Status of the maximum atomic spin moment and gap between filled and empty levels calculations for point defects in crystals that contain oxygen

In this round I calculated maximum atomic spin moment and gap between filled and empty levels for 10 point defects in crystals that contain oxygen using VASP 6.6.1 with mBJ, and I list the values here. I did not relax the structures in this step. They come from an earlier relaxation with r2SCAN.

| crystal | crystal structure | defect | max. spin moment of an atom (μB) | gap between filled and empty levels (eV) |
|---|---|---|---|---|
| TaPO5 | C2/c | Sn-doped, cell of 28 atoms | 0.781 | 4.09 |
| Al2SiO5 | Pnma | N-doped, cell of 32 atoms | 0.603 | 4.44 |
| HfSnO4 | Pmn2_1 | 6.25% N | 0.595 | 3.83 |
| NaReO4 | I4_1/a | 12.5% N | 0.572 | 2.22 |
| Ba4Zr2HfTiO12 | I4mm | 8.33% N | 0.552 | 2.43 |
| ZrHfO4 | Pc | 6.25% N | 0.551 | 2.82 |
| InBO3 | R-3c | In vacancy, cell of 39 atoms | 0.395 | 0.00 |
| NaO | P-62m | P-doped, cell of 36 atoms | 0.366 | 0.00 |
| CO2 | P4_12_12 | Li interstitial, cell of 25 atoms | 0.346 | 0.02 |
| LiNbO3 | R3c | Li vacancy, cell of 39 atoms | 0.222 | 0.00 |

On the whole, a larger gap between filled and empty levels is mostly found in the crystals whose maximum atomic spin moment is larger. The trend fails for NaReO4 with 12.5% N and ZrHfO4 with 6.25% N. NaReO4 with 12.5% N leads in maximum atomic spin moment, 0.572 μB to 0.551 μB, and yet its gap between filled and empty levels of 2.22 eV is smaller than the 2.82 eV of ZrHfO4 with 6.25% N.